## Films with (11-20) faces: work function and density of states near the Fermi level

So far, 12 films with (11-20) faces have been calculated with PBEsol in VASP, and their work function and density of states near the Fermi level are listed in the table.

| crystal | crystal structure | film | work function (eV) | DOS within 0.2 eV of the Fermi level (states/eV per atom) |
|---|---|---|---|---|
| CoNiMoSi3(11-20) | R3m | 3.8 Å | 4.867 | 0.99 |
| TiB2(11-20) | P6/mmm | 6.0 Å | 4.694 | 0.45 |
| Al3NiCu(11-20) | P3m1 | 6.1 Å | 4.647 | 0.36 |
| Re(11-20) | hcp | 9.6 Å | 4.477 | 0.75 |
| VSiC2(11-20) | P3m1 | 6.2 Å | 4.411 | 0.46 |
| AlCu(11-20) | WC type | 4.1 Å | 4.366 | 0.44 |
| TaSiC2(11-20) | – | 10 Å, Ta at the surface | 4.083 | 0.25 |
| Ta10C3S5N2(11-20) | – | 8 Å, N at the surface | 3.986 | 0.51 |
| Hf2TaSi3C6(11-20) | – | 10 Å, Ta at the surface | 3.909 | 0.23 |
| ZrHfCN(11-20) | P3m1 | 8.0 Å | 3.557 | 0.50 |
| Y3Si2I(11-20) | P-3m1 | 6.2 Å | 3.526 | 0.94 |
| Mg2Zr5Hf3(11-20) | – | 8 Å, Mg at the surface | 3.320 | 1.15 |

At 1.15 states/eV per atom, the density of states near the Fermi level of Mg2Zr5Hf3(11-20) is the highest in the set, while Hf2TaSi3C6(11-20) comes lowest with 0.23 states/eV per atom. As far as this table goes, knowing the work function says little about the density of states near the Fermi level. For ZrHfCN(11-20) and Y3Si2I(11-20), the work function is about the same (3.557 eV, 3.526 eV), while the density of states near the Fermi level differs clearly (0.50 states/eV per atom, 0.94 states/eV per atom). On average, the density of states near the Fermi level comes to 0.33 states/eV per atom for the 3 crystals that contain tantalum, against 0.67 states/eV per atom for the rest.